All of the numbers in the following table come from calculations with PET-OMAD-S, run in UPET. They give the heat capacity at 300 K and Young's modulus of 14 crystals of three elements.

\begin{tabular}{lrrr}
\hline
crystal & structure & isobaric heat capacity at 300 K (J/(K·mol of atoms)) & Young's modulus (GPa) \\
\hline
ScHfB4 & Pmmm & 17 & 453 \\
ZrSiO4 & I4\_1/amd & 17 & 258 \\
AlGa2N3 & I-4m2 & 17 & 262 \\
NbAlO4 & P2/c & 18 & 216 \\
KRh2P2 & I4/mmm & 23 & 90 \\
ScTi3Ru4 & Im-3m & 23 & 234 \\
CdHgS2 & R3m & 23 & 43 \\
MgZnSe2 & P-4m2 & 23 & 51 \\
Ni2SiGe3 & Pn-3m & 24 & 95 \\
Ti2PtW & P4/mmm & 24 & 189 \\
YSc3Sb4 & Pm-3m & 24 & 90 \\
Cd4Te3S & P-43m & 24 & 34 \\
ScInAg2 & Heusler & 25 & 81 \\
CsRb2I3 & P-3m1 & 26 & 19 \\
\hline
\end{tabular}

In most cases, the crystal with the higher Young's modulus of a pair is also the one whose heat capacity at 300 K is lower, so one property tends to fall as the other rises. The comparison of Ni2SiGe3 with CdHgS2 goes against the trend. Although Ni2SiGe3 has the higher Young's modulus of the two, 95 GPa rather than 43 GPa, its heat capacity at 300 K is higher: 24 J/(K·mol of atoms) against 23 J/(K·mol of atoms). Of all the crystals listed, ScHfB4 has the highest Young's modulus (453 GPa) and CsRb2I3 the lowest (19 GPa).